## Calculated density of states near the Fermi level and volume per atom of crystals of space group I4/mmm that contain gallium

For 9 crystals of space group I4/mmm that contain gallium I computed the density of states near the Fermi level and volume per atom with r2SCAN. The calculations were carried out in VASP 6.6.1, and the table summarizes the results. I obtained the mean atomic mass from the chemical formula alone, not from the calculations.

```
crystal     DOS within 0.2 eV of the Fermi level (states/eV per atom)  mean atomic mass (u)  volume per atom (Å³)
GaSe                                                             0.09                    74                20.430
GaRu3                                                            1.11                    93                13.700
SrGa4                                                            0.19                    73                20.965
LuGa2Ni2                                                         0.73                    86                15.597
NaGa4                                                            0.19                    60                19.520
TiMn2Ga5                                                         0.33                    63                14.582
ScAl2GaAs4                                                       0.33                    59                19.235
TiCr2Ga5                                                         0.38                    63                15.156
ZrGa3                                                            0.22                    75                17.032
```

In this set, the density of states near the Fermi level is highest for GaRu3 and lowest for GaSe, at 1.11 states/eV per atom and 0.09 states/eV per atom respectively. On the whole, the density of states near the Fermi level falls as the volume per atom rises: where the volume per atom is larger, the density of states near the Fermi level is mostly lower. An exception is LuGa2Ni2: its volume per atom of 15.597 Å³ is larger than that of TiMn2Ga5 (14.582 Å³), but its density of states near the Fermi level is higher, 0.73 states/eV per atom compared with 0.33 states/eV per atom.